## Calculated electron affinity, ionisation energy and band gap across films that contain cadmium

Calculations with HSE06+D3(BJ) in VASP 6.6.1 supplied the electron affinity, ionisation energy and band gap shown here for 6 films that contain cadmium. Before the calculations, each structure was relaxed with r2SCAN.

```
crystal	crystal structure	film	electron affinity (eV)	ionisation energy (eV)	band gap (eV)
ZnCdO2(11-20)	P3m1	10.1 Å	4.6	6.599	2.02
CdO(110)	zinc blende	5.4 Å	4.4	6.352	1.92
CdHgSeS(11-20)	R3m	8.6 Å	4.3	6.195	1.89
CdSnAs2(110)	I-42d	4.3 Å	4.0	5.664	1.69
Cd2PCl(11-20)	R3m	10.8 Å	3.7	5.340	1.65
CdGeAs2(110)	I-42d	8.4 Å	4.1	5.384	1.24
```

Values of band gap range from 1.24 eV for CdGeAs2(110) up to 2.02 eV for ZnCdO2(11-20). Crystals with a higher ionisation energy mostly have a larger band gap as well, though not without exceptions. CdGeAs2(110) and Cd2PCl(11-20) run against this tendency: CdGeAs2(110) has the higher ionisation energy of the two (5.384 eV against 5.340 eV), yet its band gap is smaller (1.24 eV against 1.65 eV). Cd2PCl(11-20) and CdGeAs2(110) have nearly the same ionisation energy (5.340 eV and 5.384 eV) but clearly different band gap: 1.65 eV against 1.24 eV.